Calculated mean nearest-neighbour distance, formation energy and density of crystals that contain iridium

Calculated values of mean nearest-neighbour distance, formation energy and density are given below for 6 crystals that contain iridium. All calculations used MACE-MPA-0 and were run in MACE.

<table>
<tr><th>crystal</th><th>structure</th><th>mean nearest-neighbour distance (Å)</th><th>formation energy (eV/atom)</th><th>density (g/cm³)</th></tr>
<tr><td>Ga12Co3Ir</td><td>Amm2</td><td>2.3692</td><td>-0.298</td><td>7.701</td></tr>
<tr><td>PtIrSi</td><td>Pm</td><td>2.4018</td><td>-0.486</td><td>15.953</td></tr>
<tr><td>Al8CoNiIr2</td><td>C222</td><td>2.5013</td><td>-0.570</td><td>6.549</td></tr>
<tr><td>NiIrRu2</td><td>P3m1</td><td>2.5999</td><td>0.053</td><td>14.061</td></tr>
<tr><td>Ir3Mo7</td><td>P3m1</td><td>2.7265</td><td>0.047</td><td>13.593</td></tr>
<tr><td>ThGaIr</td><td>P-62m</td><td>2.8093</td><td>-0.926</td><td>13.242</td></tr>
</table>

In this table there is no clear relationship between formation energy and mean nearest-neighbour distance.